Mean nearest-neighbour distances for a set of crystals of space group I-4m2

Here are calculated values for 10 crystals of space group I-4m2, covering mean nearest-neighbour distances, obtained with PET-OMAD-S using UPET. The mean atomic mass in the table is not a calculated result but follows directly from the formula.

```
crystal    mean nearest-neighbour distance (Å)  mean atomic mass (u)
Si5Ge4C                                   2.27                  44.3
Si3GeSn2                                  2.51                  65.7
YGa2Sb2N5                                 2.12                  54.2
Ga2InB2P5                                 2.18                  43.1
ZnNiPCl                                   2.33                  47.6
VInO4                                     1.90                  38.3
ScGa2N3                                   1.98                  37.7
Ca4SbBr2N                                 2.68                  57.0
BaMgIn3                                   3.04                 101.2
Al3BiAs2                                  2.52                  73.3
```

The mean nearest-neighbour distance spans from 1.90 Å for VInO4 up to 3.04 Å for BaMgIn3. Crystals with a higher mean atomic mass tend to have a larger mean nearest-neighbour distance as well, though the trend is not strict. The trend breaks for YGa2Sb2N5 relative to Si5Ge4C, where a higher mean atomic mass (54.2 u rather than 44.3 u) comes with a mean nearest-neighbour distance that is smaller, namely 2.12 Å rather than 2.27 Å.